For 12 crystals that contain tin, the minimum optical phonon frequency and formation energy come from calculations with PBE in GPAW 26.7.0. The table collects them.

```
crystal                min. optical phonon at Γ (cm⁻¹)  formation energy (eV/atom)
SnO2 (fluorite)                                  293.2                     -1.3853
Si3SnC4 (P-43m)                                  217.3                      0.0945
LiInSn (half-Heusler)                            144.2                     -0.2278
ScInSn (half-Heusler)                             98.1                      0.0286
SiSn3O8 (R-3)                                     89.9                     -1.6803
Ge2SnN4 (P2_1/m)                                  76.0                      0.1499
SiGe2Sn (I-42d)                                   64.2                      0.0441
GeSnTe2 (Cm)                                      60.8                     -0.1789
SiSn (P3m1)                                       47.8                      0.2087
SiGe2Sn (P-4m2)                                   46.9                      0.0741
Ge2Sn2Te3Se (Cm)                                  37.4                     -0.2131
Li2SnPb (Heusler)                                -25.2                     -0.3046
```

Here the formation energy and the minimum optical phonon frequency seem unrelated. Neither tracks the other in a clear way.

Negative entries in the phonon table mark imaginary frequencies. Where one appears, the structure is not stable in this form.